### Computed distance to the site's neighbours and change in volume per atom for point defects in crystals that contain sulfur

Listed below are the distance to the site's neighbours and change in volume per atom of 8 point defects in crystals that contain sulfur, as calculated with PET-OMat-S using UPET 0.3.1.

| crystal | crystal structure | defect | mean distance to neighbours (Å) | change in volume (%) |
|---|---|---|---|---|
| Cd2SeS | P3m1 | 16.7% I | 3.107 | 3.22 |
| PbS | rock salt | Sb-doped, cell of 32 atoms | 3.080 | 1.53 |
| Cd8SeS7 | Cmmm | Br-doped, cell of 32 atoms | 2.923 | 1.55 |
| Zn3Cd2SeS4 | R3m | 25% As | 2.611 | 2.00 |
| AlCuSeS | Cm | Sb-doped, −2.25% biaxial strain in the (11-20) plane, cell of 36 atoms | 2.583 | 0.59 |
| Zn6Te3SeS2 | P31m | Al-doped, cell of 36 atoms | 2.471 | 0.43 |
| NaCrS2 | R-3m | Ni-doped, cell of 28 atoms | 2.428 | -0.47 |
| PtS | P4_2/mmc | C-doped, cell of 32 atoms | 2.048 | -2.79 |

In general, a larger distance to the site's neighbours is accompanied by a larger change in volume per atom. Counter to this tendency, the change in volume per atom of Sb-doped PbS (1.53 %) is smaller than that of Zn3Cd2SeS4 with 25% As (2.00 %), even though the distance to the site's neighbours of Sb-doped PbS is larger (3.080 Å vs 2.611 Å). Of the crystals listed, Cd2SeS with 16.7% I has the largest change in volume per atom (3.22 %) and C-doped PtS the smallest change in volume per atom (-2.79 %).